**Crystals of space group Cmmm: calculated net spin moment per atom and density**

The following table gives calculated net spin moment per atom and density for 17 crystals of space group Cmmm. The calculations used PBEsol and were carried out in VASP.

```
crystal,net moment per atom (μB),density (g/cm³)
Fe4Co3Ni,2.087,8.68
MnFeCo,1.779,8.68
Fe9PtSn2,1.758,10.08
Mn2Fe2N,1.471,8.00
Fe7NiPt8,1.459,15.65
AlFeCo2,1.230,7.47
Mn2Ni2N,1.161,7.86
MnNi5,0.986,9.05
LaCo4Ni,0.949,8.67
Li2MnF4,0.714,3.07
VCrO4,0.499,4.87
FePb3S4,0.499,7.39
AlFe2Sb3O9,0.360,6.72
VCdO3,0.199,4.37
TiTaO4,0.098,7.30
La3Sc2TiO9,0.039,6.03
Al5CoNi4,0.025,6.11
```

The highest density in the table belongs to Fe7NiPt8, and the lowest density belongs to Li2MnF4. The table shows a positive tendency between density and net spin moment per atom. A higher density mostly comes with a larger net spin moment per atom. A counterexample: TiTaO4 (density 7.30 g/cm³, net spin moment per atom 0.098 μB) and Li2MnF4 (density 3.07 g/cm³, net spin moment per atom 0.714 μB). The density of TiTaO4 is higher, yet its net spin moment per atom is smaller. A second exception is MnNi5, which has a higher density than Mn2Fe2N (9.05 g/cm³ against 8.00 g/cm³), yet its net spin moment per atom is smaller than that of Mn2Fe2N (0.986 μB against 1.471 μB). Although the density of MnFeCo (8.68 g/cm³) almost matches that of LaCo4Ni (8.67 g/cm³), the net spin moment per atom does not: 1.779 μB against 0.949 μB.